This table covers 7 crystals that contain germanium. The columns give density, volume per atom and density of states near the Fermi level, calculated with revPBE using SIESTA 5.4.2.

<table>
<tr><th>crystal</th><th>structure</th><th>density (g/cm³)</th><th>volume per atom (Å³)</th><th>DOS within 0.2 eV of the Fermi level (states/eV per atom)</th></tr>
<tr><td>Ni3PdGe4</td><td>Pm</td><td>8.0</td><td>14.9</td><td>0.328</td></tr>
<tr><td>Pt2Ir2Si3Ge</td><td>Pm</td><td>12.5</td><td>15.4</td><td>0.149</td></tr>
<tr><td>Ge3Pb3C2</td><td>R3m</td><td>7.7</td><td>23.2</td><td>0.269</td></tr>
<tr><td>Co3NiSi3Ge</td><td>Pm</td><td>6.6</td><td>12.4</td><td>0.547</td></tr>
<tr><td>NiPdSiGe</td><td>Pmn2_1</td><td>7.5</td><td>14.8</td><td>0.334</td></tr>
<tr><td>TiGe</td><td>P4/nmm</td><td>5.8</td><td>17.2</td><td>0.651</td></tr>
<tr><td>Ni3PdSi3Ge</td><td>Pm</td><td>6.7</td><td>13.6</td><td>0.322</td></tr>
</table>

Crystals with a higher density mostly have a lower density of states near the Fermi level. The tendency does not hold for Ni3PdGe4 and Ge3Pb3C2. Ni3PdGe4 has a higher density (8.0 g/cm³ vs. 7.7 g/cm³). Its density of states near the Fermi level is nonetheless higher (0.328 states/eV per atom vs. 0.269 states/eV per atom).